# Mean nearest-neighbour distance and density of crystals of four elements

The table lists the mean nearest-neighbour distance and density of 10 crystals of four elements, calculated with SevenNet-l3i5 in SevenNet 0.13.0.

| crystal | structure | mean nearest-neighbour distance (Å) | density (g/cm³) |
|---|---|---|---|
| Si2GeSnO8 | P-4m2 | 1.651 | 2.5 |
| Al3GaPN3 | Pm | 1.963 | 3.6 |
| ScTiAl2O6 | R3 | 1.921 | 4.1 |
| LaYSi2O7 | C2 | 1.769 | 4.2 |
| Zn3CdS2O2 | Amm2 | 2.116 | 4.7 |
| In3SbAsP | Cm | 2.656 | 5.2 |
| GeSn4Te3S2 | I4mm | 2.839 | 5.7 |
| BaAl2SnO6 | I-42m | 2.038 | 6.0 |
| SrCeCuO4 | I4mm | 2.078 | 6.3 |
| CaZrNi2Sb2 | R3m | 2.650 | 6.6 |

Among these crystals, the mean nearest-neighbour distance is largest for GeSn4Te3S2 and smallest for Si2GeSnO8, at 2.839 Å and 1.651 Å respectively. There is a tendency for a larger mean nearest-neighbour distance to go with a higher density. One counterexample is In3SbAsP, whose mean nearest-neighbour distance of 2.656 Å is larger than that of SrCeCuO4 (2.078 Å), although its density, 5.2 g/cm³, is lower than the 6.3 g/cm³ of SrCeCuO4.